The table below lists the effective hole mass, mean nearest-neighbour distance, band gap and density of 17 crystals of space group C2, calculated with PBE+D3(BJ) in VASP. Calculations of this type do not establish that the crystals can be made, and a number of them exist only on paper.

| crystal | hole mass (mₑ) | mean nearest-neighbour distance (Å) | band gap (eV) | density (g/cm³) |
|---|---|---|---|---|
| KLiH2O2 | 2.98 | 1.39 | 3.4 | 1.770 |
| AlB5P3N3 | 0.54 | 1.61 | 1.2 | 2.063 |
| AlB5Sb3N3 | 0.32 | 1.69 | 0.5 | 3.689 |
| GaB5Sb3N3 | 0.26 | 1.70 | 0.4 | 4.029 |
| InB5Sb3N3 | 0.20 | 1.73 | 0.4 | 4.276 |
| ScPTe2S2 | 0.82 | 2.28 | 0.3 | 4.101 |
| CuSbP2Se6 | 0.58 | 2.31 | 0.7 | 5.038 |
| SiPbCl6 | 2.22 | 2.31 | 3.4 | 3.317 |
| Li3Al2GaS6 | 0.57 | 2.32 | 2.0 | 2.527 |
| Li3AlGa2S6 | 0.49 | 2.33 | 1.7 | 2.832 |
| TiBr3Cl | 1.05 | 2.39 | 1.6 | 3.815 |
| Hg3SeS2 | 1.71 | 2.44 | 0.9 | 8.404 |
| TeSe11 | 0.19 | 2.46 | 0.3 | 5.517 |
| SiPbBr6 | 1.54 | 2.50 | 2.0 | 4.536 |
| Te2S | 0.18 | 2.56 | 0.5 | 5.766 |
| ZrTiI8 | 0.61 | 2.72 | 1.0 | 5.092 |
| GdYBr6 | 1.01 | 2.80 | 2.1 | 4.332 |

Where a crystal has a larger band gap than another, its effective hole mass is in most cases larger as well. Exceptions exist, such as Li3Al2GaS6 compared with Hg3SeS2. The band gap of Li3Al2GaS6 (2.0 eV) is larger than that of Hg3SeS2 (0.9 eV), but its effective hole mass (0.57 mₑ) is smaller than 1.71 mₑ. This is also observed for Li3AlGa2S6 and ScPTe2S2. Here, Li3AlGa2S6 is found to have the larger band gap of the two (1.7 eV, against 0.3 eV for ScPTe2S2), but an effective hole mass of 0.49 mₑ, which is smaller than the 0.82 mₑ of ScPTe2S2. The 3 crystals that contain lithium have a mean band gap of 2.4 eV. For the remaining crystals it is 1.1 eV.